Crystals that contain aluminium: net spin moments per atom

The net spin moments per atom shown for these 15 crystals that contain aluminium come from PBEsol calculations run in VASP. Structural relaxation preceded these calculations and used PBE. Mean atomic masses come from the chemical formulas, not from the calculations.

```json
[
  {"crystal": "TiAl2CoPt2 (Amm2)", "net moment per atom (μB)": 0.00, "mean atomic mass (u)": 92},
  {"crystal": "V2AlO4 (I4_1/amd)", "net moment per atom (μB)": 0.00, "mean atomic mass (u)": 28},
  {"crystal": "La3TiAl2O9 (P4/mmm)", "net moment per atom (μB)": 0.05, "mean atomic mass (u)": 44},
  {"crystal": "Al6WMo (C2/m)", "net moment per atom (μB)": 0.11, "mean atomic mass (u)": 55},
  {"crystal": "CeAl2Ga2 (I4/mmm)", "net moment per atom (μB)": 0.13, "mean atomic mass (u)": 67},
  {"crystal": "La3Al2FeO9 (P4/mmm)", "net moment per atom (μB)": 0.15, "mean atomic mass (u)": 45},
  {"crystal": "TiAlO3 (R3c)", "net moment per atom (μB)": 0.20, "mean atomic mass (u)": 25},
  {"crystal": "Al3Ni12Hg (P4/mmm)", "net moment per atom (μB)": 0.21, "mean atomic mass (u)": 62},
  {"crystal": "Al3CdNi12 (P4/mmm)", "net moment per atom (μB)": 0.21, "mean atomic mass (u)": 56},
  {"crystal": "LiAl3Ni12 (P4/mmm)", "net moment per atom (μB)": 0.24, "mean atomic mass (u)": 50},
  {"crystal": "TiAl2Ir (I4/mmm)", "net moment per atom (μB)": 0.33, "mean atomic mass (u)": 74},
  {"crystal": "MnAl3Ni4 (Im-3m)", "net moment per atom (μB)": 0.49, "mean atomic mass (u)": 46},
  {"crystal": "Mn2Al5 (P4/mbm)", "net moment per atom (μB)": 0.54, "mean atomic mass (u)": 35},
  {"crystal": "Al2Ga3Fe5 (C2/m)", "net moment per atom (μB)": 0.87, "mean atomic mass (u)": 54},
  {"crystal": "Mn2AlGa (Pmmm)", "net moment per atom (μB)": 1.21, "mean atomic mass (u)": 52}
]
```

For the 3 crystals that contain manganese, the mean net spin moment per atom comes to 0.75 μB. For the others it comes to 0.21 μB. The mean atomic mass does not follow the net spin moment per atom in any clear way here.